Calculated mean nearest-neighbour distance and formation energy for crystals of space group Cm

We use VASP with r2SCAN to calculate the mean nearest-neighbour distance and formation energy of 11 crystals of space group Cm. The table shows the results.

| crystal | mean nearest-neighbour distance (Å) | formation energy (eV/atom) |
|---|---|---|
| Ga3In2SbAs4 | 2.507 | -0.369 |
| Ga2SbAs2P | 2.416 | -0.112 |
| Zn3HgTe4 | 2.672 | -0.455 |
| InPtRuSb | 2.690 | -0.256 |
| MgZnO2 | 1.966 | -2.297 |
| YSc4InN6 | 2.231 | -1.761 |
| Al6GaAs6N | 2.294 | -0.618 |
| Mg5CdO6 | 1.980 | -2.614 |
| ZrWN | 2.128 | -0.847 |
| Al4GaAsP4 | 2.375 | -0.677 |
| Al3As2P | 2.408 | -0.665 |

Crystals with a larger mean nearest-neighbour distance tend to have a higher formation energy as well. Compared with Ga2SbAs2P, Zn3HgTe4 goes against the trend. It has a larger mean nearest-neighbour distance, 2.672 Å instead of 2.416 Å, and still its formation energy of -0.455 eV/atom is lower than the -0.112 eV/atom of Ga2SbAs2P. The mean formation energy is -0.246 eV/atom for the 3 crystals that contain antimony, compared with -1.242 eV/atom for the rest of the table.